Crystals that contain sulfur: elastic constant C44 and maximum zone-centre phonon frequency without LO shift

For 12 crystals that contain sulfur, the elastic constant C44 and maximum zone-centre phonon frequency without LO shift given below were calculated at the PBEsol level using GPAW.

```
crystal            C44 (GPa)  max. phonon at Γ, no LO shift (cm⁻¹)
YNbSN2 (P-6m2)         77.27                                 796.2
Pb3Se2S (P-3m1)        49.47                                 199.9
CaYAsS (P4/mmm)        38.64                                 255.3
ZnBeS2 (P6_3mc)        38.26                                 619.8
MgTiS3 (R-3)           32.38                                 355.4
CdHgS2 (P-4m2)         24.95                                 279.7
ZnAg2SiS4 (I-4)        24.27                                 486.6
CdPbS2 (P4/mmm)        21.59                                 192.0
Zn2Hg2SeS3 (P3m1)      18.31                                 329.5
Mg3Te2S (I-4m2)        17.50                                 312.6
CdCS3 (R-3c)           15.69                                 905.2
Mg2SeS (P3m1)          13.99                                 331.5
```

Among the crystals listed, CdCS3 has the highest maximum zone-centre phonon frequency without LO shift (905.2 cm⁻¹) and CdPbS2 the lowest (192.0 cm⁻¹). For these crystals, elastic constant C44 and maximum zone-centre phonon frequency without LO shift vary largely independently of one another. With elastic constant C44 values of 38.64 GPa and 38.26 GPa, CaYAsS and ZnBeS2 are close in this respect. Their maximum zone-centre phonon frequency without LO shift, however, is 255.3 cm⁻¹ and 619.8 cm⁻¹ respectively.